Crystals of space group R32, with computed longitudinal speed of sound and transverse speed of sound

Listed below are the longitudinal speed of sound and transverse speed of sound of 18 crystals of space group R32. None of the values is taken from experiment: each was calculated with MACE-MPA-0, with MACE used for the runs.

| crystal | longitudinal speed of sound (km/s) | transverse speed of sound (km/s) |
|---|---|---|
| GaInSe3 | 3.423 | 1.075 |
| HfHgO3 | 2.998 | 1.724 |
| Pd5Sn | 4.211 | 1.824 |
| HfCdO3 | 4.608 | 2.080 |
| GaInS3 | 4.900 | 2.170 |
| PtRh2 | 4.760 | 2.349 |
| Ni5Sn | 5.224 | 2.578 |
| LiAgSb2O6 | 5.625 | 2.591 |
| Hf2ZnHgO6 | 5.405 | 2.836 |
| ZnCdC2O6 | 5.832 | 2.916 |
| LaCr2BO6 | 6.421 | 3.075 |
| GaInO3 | 6.346 | 3.280 |
| LaSc2AlO6 | 6.673 | 3.349 |
| Ta2NbN3 | 7.108 | 3.696 |
| ScGa3B4O12 | 7.854 | 3.932 |
| ScInB2O6 | 7.520 | 4.074 |
| ScAl2InO6 | 8.014 | 4.344 |
| AlGaB2O6 | 9.155 | 5.191 |

The longitudinal speed of sound and the transverse speed of sound are seen to rise together in most cases, so that crystals with a higher longitudinal speed of sound tend to show a higher transverse speed of sound. If GaInSe3 is compared with HfHgO3, the tendency is seen to be reversed. The longitudinal speed of sound of GaInSe3 (3.423 km/s) is higher than that of HfHgO3 (2.998 km/s), whereas its transverse speed of sound (1.075 km/s) is lower than that of HfHgO3 (1.724 km/s).